### Results for antimony-doped crystals, change in volume per atom and density of states near the Fermi level

Calculated here with PBEsol in the unnamed code: change in volume per atom and density of states near the Fermi level of 17 antimony-doped crystals, one row per crystal.

```
crystal     crystal structure                                                                defect  change in volume (%)  DOS within 0.4 eV of the Fermi level (states/eV per atom)
Ni4Si3Ge                   R3                                            Sb-doped, cell of 32 atoms                 2.486                                                        0.4
ThNi2Ge2               I4/mmm  Sb-doped, +0.75% biaxial strain in the (001) plane, cell of 25 atoms                 1.266                                                        0.6
TaNbN                    P3m1                                            Sb-doped, cell of 27 atoms                 1.168                                                        0.5
CuPtAsS2               Cmc2_1                                            Sb-doped, cell of 30 atoms                 3.441                                                        0.2
BaNb4O6                P4/mmm                                            Sb-doped, cell of 33 atoms                 2.581                                                        0.3
CoSe                NiAs type                                            Sb-doped, cell of 36 atoms                 4.863                                                        0.9
RhGe                    P2_13                                            Sb-doped, cell of 32 atoms                 1.916                                                        0.3
CoSn2                  I4/mcm                                            Sb-doped, cell of 24 atoms                 0.164                                                        0.5
BeCu2GeSe4              I-42m                                            Sb-doped, cell of 32 atoms                 1.312                                                        0.2
Pd5SnP                 P4/mmm                                            Sb-doped, cell of 28 atoms                 0.238                                                        0.4
Ta5Si3                 I4/mcm                                            Sb-doped, cell of 32 atoms                 1.553                                                        0.4
MoAs                 P6_3/mmc                                            Sb-doped, cell of 32 atoms                 2.862                                                        0.5
ZrTi3Si8                 Amm2                                            Sb-doped, cell of 36 atoms                 2.047                                                        0.3
AgPtBi2                 P-3m1                                            Sb-doped, cell of 36 atoms                -0.446                                                        0.4
Hf2SiC                 Pmn2_1                                            Sb-doped, cell of 32 atoms                 2.728                                                        0.5
Mn2Ge                P6_3/mmc                                            Sb-doped, cell of 36 atoms                 1.524                                                        1.0
Nb3Sn                   Pm-3n                                            Sb-doped, cell of 32 atoms                -0.119                                                        1.1
```

Across these crystals, density of states near the Fermi level and change in volume per atom do not follow each other in any evident way. Those that contain tin, 3 in number, average a change in volume per atom of 0.094 %. For the other crystals the mean is 2.093 %.